### Results for crystals of three elements: densities

The following table gives the densities of 7 crystals of three elements, as calculated in VASP with PBE. Unlike the other columns, the mean atomic mass comes from the formula alone, not from the calculations.

| crystal | structure | density (g/cm³) | mean atomic mass (u) |
|---|---|---|---|
| NbWS4 | R3m | 5.5 | 67 |
| MgCd5S6 | P-3m1 | 5.3 | 65 |
| Ca2PTe | R-3m | 3.5 | 60 |
| Bi2TeO4 | R-3m | 9.0 | 87 |
| In2SbN | P-4m2 | 6.1 | 91 |
| NbI2N | P-4m2 | 6.1 | 90 |
| Al4Fe3Co | I4/mmm | 5.9 | 42 |

The mean atomic mass and the density mostly move in the same direction. A crystal with a higher mean atomic mass usually also has a higher density. Compare MgCd5S6 and Al4Fe3Co: the mean atomic mass is higher for MgCd5S6 (65 u as opposed to 42 u), yet the density of MgCd5S6 is lower, at 5.3 g/cm³ against 5.9 g/cm³. Although the atoms of MgCd5S6 are heavier than those of Al4Fe3Co, MgCd5S6 is the less dense crystal. Density is the mean atomic mass over the volume per atom, and the volume per atom of MgCd5S6 (20.37 Å³) is enough above that of Al4Fe3Co (11.83 Å³) to account for the difference.